This table brings together 13 crystals of space group Imm2 and reports their density and volume per atom, which we compute with PBEsol in the unnamed code. The mean atomic mass in the table follows from the formula and not from the calculations.

```
crystal,mean atomic mass (u),density (g/cm³),volume per atom (Å³)
Mg4H7F,10,1.7,10.2
LiTi2O4,24,4.0,9.8
V4GeS8,41,4.1,16.6
GaSb,96,5.6,28.5
NbAs,84,5.9,23.7
PbTe,167,5.9,46.8
KCaInWO6,47,6.0,13.2
PbTe2,154,7.4,34.7
HgSb,161,8.2,32.8
TaTe,154,8.5,30.3
Os2Ge,151,16.0,15.7
Au,197,19.1,17.1
Ir,192,22.6,14.1
```

Mg4H7F has the lowest density of the set and Ir the highest, with 1.7 g/cm³ and 22.6 g/cm³. The table shows a tendency for the mean atomic mass to increase along with the density. Os2Ge and PbTe run against this trend: Os2Ge has the higher density (16.0 g/cm³ against 5.9 g/cm³), yet its mean atomic mass is lower, 151 u against 167 u. PbTe has heavier atoms than Os2Ge and is still the less dense crystal. Each atom occupies 46.8 Å³ on average, compared with 15.7 Å³, and this accounts for the difference. For PbTe the density is 5.9 g/cm³ and for KCaInWO6 it is 6.0 g/cm³, almost the same, but the mean atomic mass reaches 167 u and 47 u respectively.